This table lists the maximum atomic spin moment and density of 7 crystals that contain aluminium. All values were calculated with PBE in Quantum ESPRESSO 7.5.

```
crystal,structure,max. spin moment of an atom (μB),density (g/cm³)
RbAlCuN2,P-4m2,0.29,3.95
Y2AlFeO6,Fm-3m,0.81,5.74
AlCo2Ni,I4/mmm,1.39,7.39
Al2Co2Cu,I4/mmm,1.39,6.37
La2AlFeO6,P4/mmm,2.11,6.71
ZnCrAlFe,P4mm,2.71,6.21
AlFeBi2O6,R-3,3.81,8.27
```

As a rule, the maximum atomic spin moment is larger where the density is higher. This is a tendency, not a strict law. AlCo2Ni and ZnCrAlFe go against this tendency. AlCo2Ni has the higher density of the two (7.39 g/cm³ against 6.21 g/cm³), yet its maximum atomic spin moment (1.39 μB) is smaller than that of ZnCrAlFe (2.71 μB).